# Table of maximum atomic spin moment, band gap on the k-point mesh and volume per atom for crystals of space group P1 that contain oxygen

Calculations with PBE+U in VASP gave the maximum atomic spin moment, band gap on the k-point mesh and volume per atom listed here for 15 crystals of space group P1 that contain oxygen. A gap below 0.1 eV counts as zero.

| crystal | max. spin moment of an atom (μB) | gap on the k-point mesh (eV) | volume per atom (Å³) |
|---|---|---|---|
| MnW2O6 | 4.65 | 1.6 | 12.48 |
| Li2Mn5Si4O14 | 4.63 | 2.6 | 11.88 |
| Mn3Fe2O6 | 4.57 | 0.8 | 11.66 |
| Sr3VFe2O8 | 4.26 | 1.1 | 13.32 |
| Mn6CoSbO12 | 4.01 | 0.0 | 10.81 |
| RbMnO2 | 3.83 | 2.5 | 18.10 |
| BaCr2As2O8 | 3.74 | 1.7 | 16.58 |
| MgTi2FeO6 | 3.73 | 2.4 | 10.73 |
| BaV2Fe2O8 | 3.73 | 2.6 | 13.73 |
| Sr5Cr3Co2O14 | 3.11 | 1.2 | 13.42 |
| BaCo2Ge2O8 | 3.04 | 1.6 | 16.66 |
| BaLuCr2O6 | 2.88 | 0.6 | 11.91 |
| Ca3Nb2CoO9 | 2.72 | 2.3 | 12.66 |
| CsRb2V3O6 | 1.84 | 1.1 | 19.25 |
| V4Pb4O13 | 1.00 | 0.9 | 13.20 |

Sorting the crystals by band gap on the k-point mesh reveals no clear pattern in the volume per atom.